Overview of the calculated shear modulus and elastic constant C12 of crystals that contain arsenic

The table reports shear modulus and elastic constant C12 for 6 crystals that contain arsenic. These values were not measured but calculated, with PBEsol+D3 in GPAW.

| crystal | shear modulus (GPa) | C12 (GPa) |
|---|---|---|
| Ga3AsP2 (P3m1) | 47.2 | 53.25 |
| Al3AsP2 (P3m1) | 43.0 | 55.96 |
| GaAs (zinc blende) | 41.9 | 55.26 |
| Al3Sb2As (P3m1) | 31.4 | 38.96 |
| In2BiAs (P-4m2) | 17.2 | 29.50 |
| CsNa2As (Heusler) | 4.2 | 9.43 |

The elastic constant C12 is highest for Al3AsP2 (55.96 GPa) and lowest for CsNa2As (9.43 GPa). In most cases, the elastic constant C12 is higher where the shear modulus is higher. One deviation is seen for Ga3AsP2 compared with Al3AsP2: the shear modulus is higher for Ga3AsP2 (47.2 GPa) than for Al3AsP2 (43.0 GPa), whereas the elastic constant C12 of Ga3AsP2 (53.25 GPa) is lower than that of Al3AsP2 (55.96 GPa).